Below, the density and mean nearest-neighbour distance of 13 crystals that contain carbon are shown. These values were obtained from PBE calculations in Quantum ESPRESSO 7.5.

| crystal | structure | density (g/cm³) | mean nearest-neighbour distance (Å) |
|---|---|---|---|
| CO2 | P3_121 | 3.3 | 1.404 |
| BaC8 | Fddd | 3.4 | 1.611 |
| Ti2C | Fd-3m | 4.4 | 2.106 |
| GeC | Pm | 5.5 | 1.808 |
| ZrC | P6_3/mmc | 5.6 | 2.245 |
| Ti5NbC3N3 | P3m1 | 5.6 | 2.149 |
| Zr4WC5 | R-3m | 8.1 | 2.299 |
| TaBC2 | R3m | 8.5 | 1.796 |
| HfNbSiC | R3m | 8.7 | 2.357 |
| Mo2GeC | P-6m2 | 8.8 | 2.316 |
| Ru4Ge3C | R3 | 9.5 | 2.190 |
| HfNb2CN2 | I4mm | 9.8 | 2.203 |
| Hf2CN | Pm | 13.1 | 2.274 |

Of all entries, the mean nearest-neighbour distance of HfNbSiC is largest (2.357 Å). That of CO2 is smallest (1.404 Å). A tendency is seen between density and mean nearest-neighbour distance. Where the density is higher, the mean nearest-neighbour distance is mostly larger too. Ru4Ge3C is an exception. Its density is higher than that of Zr4WC5 (9.5 g/cm³ against 8.1 g/cm³). Yet its mean nearest-neighbour distance, 2.190 Å, is smaller than that of Zr4WC5, 2.299 Å. GeC and ZrC have nearly the same density: 5.5 g/cm³ and 5.6 g/cm³. Their mean nearest-neighbour distance differs clearly, 1.808 Å against 2.245 Å.

Whether each of these crystals can actually be made is not shown by such calculations. Some are known only on paper.